Calculated maximum zone-centre phonon frequency without LO shift and formation energy for crystals of space group P4/mmm

Listed are 17 crystals of space group P4/mmm with their maximum zone-centre phonon frequency without LO shift and formation energy, all calculated with PBEsol as implemented in the unnamed code. Whether all of these crystals can be made is beyond what such calculations show. A few exist only as computed structures.

| crystal | max. phonon at Γ, no LO shift (cm⁻¹) | formation energy (eV/atom) |
|---|---|---|
| Ba2NbInO6 | 721.7 | -2.6429 |
| LuMg2TaO6 | 846.4 | -2.3893 |
| Ca3HgO4 | 473.3 | -2.3606 |
| ScAlN2 | 630.3 | -1.5375 |
| Zn3GeO4 | 468.2 | -1.1293 |
| Hf3TaC4 | 666.1 | -0.9436 |
| CaPb3Se2S2 | 175.1 | -0.9270 |
| HfTa3C4 | 643.3 | -0.7724 |
| Al2CuPt3 | 330.4 | -0.7718 |
| TiAl5Co | 383.2 | -0.4366 |
| Al2Ni9Ge | 341.5 | -0.4101 |
| Zr4AgAu | 208.7 | -0.2802 |
| NiIrSn4 | 185.5 | -0.2735 |
| TiAl5WMo | 351.1 | -0.1759 |
| TaCo2Cu | 268.3 | -0.1748 |
| Al5RhWMo | 367.7 | -0.1624 |
| CoMo | 236.8 | 0.0011 |

Crystals with a higher maximum zone-centre phonon frequency without LO shift mostly have a lower formation energy, though not without exception. Compare Al5RhWMo with CaPb3Se2S2: the maximum zone-centre phonon frequency without LO shift is 367.7 cm⁻¹ against 175.1 cm⁻¹, while the formation energy is -0.1624 eV/atom against -0.9270 eV/atom, so the formation energy of Al5RhWMo is higher despite its higher maximum zone-centre phonon frequency without LO shift. Ca3HgO4 and Zn3GeO4 have nearly the same maximum zone-centre phonon frequency without LO shift (473.3 cm⁻¹ and 468.2 cm⁻¹) but clearly different formation energies (-2.3606 eV/atom and -1.1293 eV/atom). Averaged over the 4 crystals that contain oxygen, the formation energy is -2.1305 eV/atom, compared with -0.5281 eV/atom for the rest. The formation energy ranges from -2.6429 eV/atom for Ba2NbInO6 to 0.0011 eV/atom for CoMo.